## Point defects in crystals that contain lithium: gap between filled and empty levels, distance to the site's neighbours and substitution energy

Using the unnamed code with HSE06, we computed the gap between filled and empty levels, distance to the site's neighbours and substitution energy of 11 point defects in crystals that contain lithium. The results are listed in the table.

<table>
<tr><th>crystal</th><th>crystal structure</th><th>defect</th><th>gap between filled and empty levels (eV)</th><th>mean distance to neighbours (Å)</th><th>substitution energy (eV)</th></tr>
<tr><td>LiC2O2</td><td>C2/m</td><td>P-doped, cell of 50 atoms</td><td>1.88</td><td>1.51</td><td>0.90</td></tr>
<tr><td>LiNbO2</td><td>P6_3/mmc</td><td>Se-doped, cell of 32 atoms</td><td>2.11</td><td>2.43</td><td>5.04</td></tr>
<tr><td>LiTaO3</td><td>R3c</td><td>S-doped, cell of 40 atoms</td><td>3.63</td><td>2.35</td><td>4.44</td></tr>
<tr><td>LiO</td><td>P6_3/mmc</td><td>Ca-doped, cell of 72 atoms</td><td>0.00</td><td>2.26</td><td>1.50</td></tr>
<tr><td>LiNbO3</td><td>R3c</td><td>Au-doped, cell of 40 atoms</td><td>3.65</td><td>2.55</td><td>5.76</td></tr>
<tr><td>LiRuBi2O6</td><td>P2_1/c</td><td>Sn-doped, cell of 40 atoms</td><td>1.34</td><td>2.35</td><td>−1.13</td></tr>
<tr><td>LiNb3O8</td><td>Cmcm</td><td>Pb-doped, cell of 48 atoms</td><td>0.00</td><td>2.29</td><td>3.02</td></tr>
<tr><td>LiZrAlPd</td><td>F-43m</td><td>Na-doped, cell of 32 atoms</td><td>1.06</td><td>2.80</td><td>1.67</td></tr>
<tr><td>Li7TaO6</td><td>R3</td><td>Zn-doped, cell of 28 atoms</td><td>1.38</td><td>2.16</td><td>4.04</td></tr>
<tr><td>Li2O</td><td>Pnma</td><td>Rb-doped, cell of 48 atoms</td><td>6.48</td><td>2.48</td><td>4.19</td></tr>
<tr><td>LiLa2FeO6</td><td>R-3</td><td>Rh-doped, cell of 40 atoms</td><td>1.52</td><td>1.92</td><td>2.08</td></tr>
</table>

When the crystals were compared, those with a larger gap between filled and empty levels mostly also had a higher substitution energy. An exception to this was P-doped LiC2O2: its gap between filled and empty levels (1.88 eV) was larger than that of Pb-doped LiNb3O8 (0.00 eV), but its substitution energy (0.90 eV) was lower than that of Pb-doped LiNb3O8 (3.02 eV).

Each defect was neutral, and its energy was calculated for atoms exchanged with the pure elements.